Point defects in crystals that contain oxygen: maximum atomic spin moment and maximum gap near the Fermi level

We calculated the maximum atomic spin moment and maximum gap near the Fermi level of 9 point defects in crystals that contain oxygen with r2SCAN, using the unnamed code, and collected the results in the table below. All calculations start from structures relaxed with PBE.

```
crystal     crystal structure                                             defect  max. spin moment of an atom (μB)  max. gap near the Fermi level (eV)
Sc2ZnGeO6                  R3         Sc vacancy (site 2 of 2), cell of 39 atoms                              0.63                                 2.5
Si2GeO6                    C2                                            16.7% N                              0.58                                 2.6
SiO2                       P1                          N-doped, cell of 24 atoms                              0.54                                 3.8
YTaO4                    P2/c                                            3.12% N                              0.59                                 2.5
Ba3HfTi2O9               Pmm2  Hf-on-Ba antisite (site 2 of 2), cell of 30 atoms                              0.31                                 2.9
MgZnSn4O10               Amm2                         In-doped, cell of 48 atoms                              0.14                                 1.6
AlInO3                    R3m                  In interstitial, cell of 36 atoms                              0.07                                 1.5
BiFeO3                    R3c                       Bi vacancy, cell of 29 atoms                              3.72                                 0.6
Na2LiRh3O6               C2/m                          P-doped, cell of 36 atoms                              0.14                                 1.0
```

Comparing the maximum gap near the Fermi level with the maximum atomic spin moment across the table shows no clear pattern. The maximum gap near the Fermi level is largest for N-doped SiO2 (3.8 eV) and smallest for the Bi vacancy in BiFeO3 (0.6 eV).